Crystals that contain tellurium: density and effective electron mass

For 9 crystals that contain tellurium we computed the density and effective electron mass with LDA in SIESTA 5.4.2, and the results are collected in the table.

```
crystal             density (g/cm³)  electron mass (mₑ)
Mo4Te5S3 (Pm)                   7.0                0.54
Y2Ge2Te5 (P-3m1)                6.0                1.02
ZnCd3Te4 (Cm)                   5.9                0.06
Zn3Cd3Te5S (Cm)                 5.8                0.08
Ba3SrTe4 (Pm-3m)                5.3                0.29
Ca3SnTe4 (Pm-3m)                5.1                0.08
LiIn3P2Te2 (P-4m2)              5.0                0.09
Mg3CdTe2SeS (Pmm2)              4.0                0.18
Mg5Te4S (R3m)                   3.6                0.23
```

For this set of crystals there is no obvious connection between the density and the effective electron mass. A similar density does not mean a similar effective electron mass. Y2Ge2Te5 and ZnCd3Te4 have 6.0 g/cm³ and 5.9 g/cm³ for the density, but 1.02 mₑ and 0.06 mₑ for the effective electron mass.